For 13 crystals of space group P3m1, the formation energy and effective hole mass were calculated with PBE, using VASP 6.6.1. The results are given in the following table.

| crystal | formation energy (eV/atom) | hole mass (mₑ) |
|---|---|---|
| CdSiCS | 0.091 | 0.41 |
| GeSn2Te2Se | -0.257 | 0.15 |
| Al2GaIn3N6 | -0.392 | 0.32 |
| Zn2CdSe3 | -0.657 | 0.21 |
| Mg3ZnHg2Se6 | -0.791 | 0.26 |
| ScAl2BN4 | -1.043 | 1.02 |
| ScAl4GaN6 | -1.242 | 0.76 |
| CaZn2O3 | -1.834 | 1.08 |
| VAl2SbO8 | -2.253 | 1.97 |
| ZrSi2GeO8 | -2.575 | 1.86 |
| MgBe3O4 | -2.583 | 1.70 |
| HfSi2GeO8 | -2.603 | 1.79 |
| La2LuScO6 | -3.374 | 2.22 |

Of the crystals in the table, CdSiCS had the highest formation energy, at 0.091 eV/atom, and La2LuScO6 the lowest, at -3.374 eV/atom. On the whole, the formation energy decreased as the effective hole mass increased, so that crystals with a larger effective hole mass mostly had a lower formation energy. This did not hold for CdSiCS and Zn2CdSe3. The effective hole mass of CdSiCS, 0.41 mₑ, exceeded that of Zn2CdSe3, 0.21 mₑ, but the formation energy of CdSiCS was higher, at 0.091 eV/atom against -0.657 eV/atom. For the rest of the table the mean formation energy was -0.613 eV/atom, whereas for the 6 crystals that contain oxygen it was -2.537 eV/atom.